For 9 crystals of two elements we calculated the elastic constant C44, elastic constant C11 and mean nearest-neighbour distance with HSE06 in the unnamed code, and the results are in the table below.

<table>
<tr><th>crystal</th><th>structure</th><th>C44 (GPa)</th><th>C11 (GPa)</th><th>mean nearest-neighbour distance (Å)</th></tr>
<tr><td>MgO</td><td>wurtzite</td><td>65</td><td>206</td><td>1.971</td></tr>
<tr><td>GaN</td><td>rock salt</td><td>237</td><td>380</td><td>2.105</td></tr>
<tr><td>Ag3P</td><td>ReO3 type</td><td>1</td><td>117</td><td>2.406</td></tr>
<tr><td>Lu2C</td><td>R-3m</td><td>29</td><td>200</td><td>2.421</td></tr>
<tr><td>ZnSe</td><td>R3m</td><td>25</td><td>103</td><td>2.468</td></tr>
<tr><td>Ir3Ge</td><td>I4/mcm</td><td>128</td><td>501</td><td>2.508</td></tr>
<tr><td>TaV2</td><td>cubic Laves</td><td>4</td><td>261</td><td>2.645</td></tr>
<tr><td>TiRh7</td><td>Fm-3m</td><td>213</td><td>442</td><td>2.679</td></tr>
<tr><td>RuSn2</td><td>I4/mcm</td><td>73</td><td>243</td><td>2.771</td></tr>
</table>

In terms of elastic constant C11, ZnSe sits at the low end with 103 GPa and Ir3Ge at the high end with 501 GPa. On the whole, the elastic constant C11 and the elastic constant C44 go up together: a higher elastic constant C11 tends to come with a higher elastic constant C44. The trend breaks for Ir3Ge and GaN. Ir3Ge has an elastic constant C11 of 501 GPa and GaN one of 380 GPa, yet the elastic constant C44 is 128 GPa for Ir3Ge and 237 GPa for GaN, so lower for Ir3Ge.